For 6 crystals that contain cobalt, the minimum direct gaps given below were calculated with PBEsol using FLEUR MaX-R8.1. Before these calculations, the structures had been relaxed using r2SCAN. Mean atomic masses in the table follow from the formulas and are not outputs of the calculations.

```json
[
  {"crystal": "CaCo2O4", "structure": "Pnma", "mean atomic mass (u)": 32, "minimum direct gap (eV)": 0.395},
  {"crystal": "CaCo2O4", "structure": "spinel", "mean atomic mass (u)": 32, "minimum direct gap (eV)": 0.972},
  {"crystal": "LiCoO2", "structure": "R-3m", "mean atomic mass (u)": 24, "minimum direct gap (eV)": 0.994},
  {"crystal": "CoAsS", "structure": "Pca2_1", "mean atomic mass (u)": 55, "minimum direct gap (eV)": 1.108},
  {"crystal": "CoAsS", "structure": "P2_13", "mean atomic mass (u)": 55, "minimum direct gap (eV)": 1.164},
  {"crystal": "HfCoBi", "structure": "half-Heusler", "mean atomic mass (u)": 149, "minimum direct gap (eV)": 1.309}
]
```

The mean atomic mass and the minimum direct gap tend to rise together in this table. Take CaCo2O4 (Pnma) and LiCoO2. The mean atomic mass of CaCo2O4 (Pnma) is higher, 32 u against 24 u, but its minimum direct gap, 0.395 eV, is smaller than that of LiCoO2, 0.994 eV. Averaged over the 3 crystals that contain oxygen, the minimum direct gap is 0.787 eV, compared with 1.194 eV for the remaining entries. The minimum direct gap is largest for HfCoBi, with 1.309 eV, and smallest for CaCo2O4 (Pnma), with 0.395 eV.